# Films that contain nitrogen: calculated electron affinity, ionisation energy and band gap

What follows is a table of 6 films that contain nitrogen with their electron affinity, ionisation energy and band gap. None of the values is measured. All were calculated at the HSE06@PBE level using GPAW 26.7.0. The structures used here were not relaxed with the same method. They had been relaxed earlier with PBEsol.

```
crystal,crystal structure,film,electron affinity (eV),ionisation energy (eV),band gap (eV)
Al2GaInN4(11-20),P3m1,8.1 Å,3.8,6.20,2.411
AlBN2(010),Pmc2_1,5.0 Å,2.9,6.06,3.143
GaBN2(11-20),R3m,7.2 Å,2.9,6.00,3.126
LiSiNO(100),Pca2_1,13.0 Å,1.9,7.03,5.141
ZrNF(001),P2_1/c,5.3 Å,1.3,3.58,2.322
BaCSNCl(010),P2_1/m,11.4 Å,1.1,6.28,5.159
```

The largest band gap in the table belongs to BaCSNCl(010), at 5.159 eV, and the smallest to ZrNF(001), at 2.322 eV. The band gap and the ionisation energy tend to move together. A larger band gap usually comes with a higher ionisation energy, but not in every case. One exception is AlBN2(010) compared with Al2GaInN4(11-20). Although the band gap of AlBN2(010) is larger, at 3.143 eV against 2.411 eV, its ionisation energy of 6.06 eV is lower than the 6.20 eV of Al2GaInN4(11-20).